### The distance to the site's neighbours, change in volume per atom and substitution energy of cadmium-doped crystals

Each of the 8 cadmium-doped crystals in this table comes with its distance to the site's neighbours, change in volume per atom and substitution energy, as calculated with PBE in Quantum ESPRESSO 7.5.

```
crystal  crystal structure                      defect  mean distance to neighbours (Å)  change in volume (%)  substitution energy (eV)
LiAuS                 Fddd  Cd-doped, cell of 24 atoms                             2.82                  3.75                     2.644
LiNbO3                 R-3  Cd-doped, cell of 40 atoms                             2.31                  2.62                     3.651
GaIn3N4              P-43m  Cd-doped, cell of 32 atoms                             2.27                  2.16                     2.857
AlIn3O6                 R3  Cd-doped, cell of 40 atoms                             2.32                  0.49                     2.832
BaHg             CsCl type  Cd-doped, cell of 32 atoms                             3.67                  0.18                     0.411
La3Sn           Cu3Au type  Cd-doped, cell of 32 atoms                             3.61                  0.15                     1.260
In                     bcc  Cd-doped, cell of 32 atoms                             3.25                 −0.46                    −0.041
InAgSe2              I-42d  Cd-doped, cell of 32 atoms                             2.67                 −0.56                     0.656
```

Here distance to the site's neighbours and substitution energy pull in opposite directions. Where the distance to the site's neighbours is larger, the substitution energy is usually lower. Compare Cd-doped LiAuS with Cd-doped InAgSe2. Cd-doped LiAuS has a larger distance to the site's neighbours, 2.82 Å against 2.67 Å, and still its substitution energy, at 2.644 eV, is higher than that of Cd-doped InAgSe2, at 0.656 eV. Of all the crystals here, Cd-doped LiNbO3 has the highest substitution energy (3.651 eV) and Cd-doped In the lowest (−0.041 eV). All defects are taken as neutral. Their energies assume that atoms are exchanged with the pure elements.